Debye temperature, elastic constant C13, bulk modulus and maximum zone-centre phonon frequency without LO shift of crystals of space group P4/mmm

For 8 crystals of space group P4/mmm, the Debye temperature, elastic constant C13, bulk modulus and maximum zone-centre phonon frequency without LO shift were calculated with PET-OMat-S in UPET and collected in the table below.

```
crystal	elastic Debye temperature (K)	C13 (GPa)	bulk modulus (GPa)	max. phonon at Γ, no LO shift (cm⁻¹)
Co4NiRuGe4	255.7	123.0	163.55	256.09
TiCuRu2	413.2	177.8	204.82	264.69
ZnGeTe2	228.8	25.1	45.53	90.29
MgTaPt2	300.4	113.5	153.36	289.15
CoRuSi2	508.8	147.3	222.80	454.44
AlFeCo2	543.1	139.3	182.16	363.45
Ga2RhRu	395.4	133.2	189.32	244.25
Ti2PN	638.0	88.1	181.75	500.72
```

A higher elastic constant C13 mostly went together with a higher bulk modulus. Compared with Ti2PN, Co4NiRuGe4 had a higher elastic constant C13, 123.0 GPa against 88.1 GPa, but a lower bulk modulus, 163.55 GPa against 181.75 GPa, contrary to the tendency. Divided into the 4 crystals that contain ruthenium and the remaining ones, the table gave mean values of elastic constant C13 of 145.3 GPa and 91.5 GPa. The elastic constant C13 ranged from 25.1 GPa for ZnGeTe2 to 177.8 GPa for TiCuRu2.